Crystals of four elements: longitudinal speed of sound, band gap and shear modulus

Here is what I got for 6 crystals of four elements. The table lists their longitudinal speed of sound, band gap and shear modulus, all calculated with PBEsol in VASP 6.6.1.

```
crystal      structure  longitudinal speed of sound (km/s)  band gap (eV)  shear modulus (GPa)
Na4SeSO8          F222                               4.885           3.65                21.12
K2PtIBr3          Amm2                               2.145           1.18                 6.35
Zr3TiPd4Sn4      P-43m                               5.057           0.50                59.15
Ba2InSbO6       P4/mmm                               5.871           0.00                79.91
TiAlRuW          F-43m                               5.366           0.00                64.26
NbNiRuSi2        I-4m2                               6.654           0.00                86.65
```

As a rough trend, the entries with a larger band gap have a lower longitudinal speed of sound. It doesn't hold for every pair. For Na4SeSO8 I get a band gap of 3.65 eV and a longitudinal speed of sound of 4.885 km/s, for K2PtIBr3 a band gap of 1.18 eV and a longitudinal speed of sound of 2.145 km/s, so Na4SeSO8 has the larger band gap but its longitudinal speed of sound is higher.

Band gaps calculated with PBEsol are usually smaller than measured ones. As a caveat, this kind of calculation can't tell which of these crystals can be made, and a few exist only on paper.